Using PBE in SIESTA, the longitudinal speed of sound and Poisson's ratio were calculated for 10 crystals that contain magnesium, and the results are tabulated below. The mean atomic mass column follows directly from each formula and was not calculated.

| crystal | structure | longitudinal speed of sound (km/s) | Poisson's ratio | mean atomic mass (u) |
|---|---|---|---|---|
| MgGeN2 | R-3m | 8.43 | 0.18 | 31.24 |
| MgZnO2 | R-3m | 7.72 | 0.26 | 30.42 |
| Mg2SnO4 | spinel | 6.93 | 0.29 | 33.05 |
| MgZnO2 | P3m1 | 6.55 | 0.36 | 30.42 |
| Mg4As2BrCl | P2/m | 4.76 | 0.31 | 45.30 |
| Mg3As2 | P-3m1 | 4.56 | 0.36 | 44.55 |
| Mg3In | Cu3Au type | 4.53 | 0.28 | 46.93 |
| MgSc3Ag4 | Im-3m | 4.44 | 0.33 | 73.83 |
| Mg3ScAg4 | Im-3m | 4.23 | 0.32 | 68.67 |
| Mg4Bi2BrCl | P2/m | 3.40 | 0.37 | 78.82 |

As a tendency, a higher longitudinal speed of sound goes with a lower mean atomic mass. Compare MgGeN2 with MgZnO2 (P3m1): the longitudinal speed of sound is 8.43 km/s against 6.55 km/s, so higher for MgGeN2, while the mean atomic mass of MgGeN2 is higher, 31.24 u against 30.42 u. MgGeN2 has the highest longitudinal speed of sound (8.43 km/s), while Mg4Bi2BrCl has the lowest longitudinal speed of sound (3.40 km/s). Crystals that contain oxygen (3 in the table) average 7.07 km/s in longitudinal speed of sound, and the rest 4.91 km/s.